We ran PBEsol calculations in GPAW on 6 crystals of space group P-4m2, and the table shows the resulting elastic constant C44, elastic constant C33 and estimated Vickers hardness.

| crystal | C44 (GPa) | C33 (GPa) | estimated Vickers hardness (GPa) |
|---|---|---|---|
| In2AsN | 34.5 | 104 | 4 |
| Si7Ge8Sn | 62.4 | 129 | 8 |
| In2PN | 44.3 | 118 | 5 |
| Al2GaIn3Sb6 | 31.9 | 70 | 4 |
| Al2SbP | 44.8 | 100 | 5 |
| Ga2AsP | 58.1 | 121 | 7 |

The estimated Vickers hardness and the elastic constant C44 broadly move together here, with a higher estimated Vickers hardness typically paired with a higher elastic constant C44. Taken as a group, the 3 crystals that contain indium have a mean estimated Vickers hardness of 4 GPa, the others one of 7 GPa.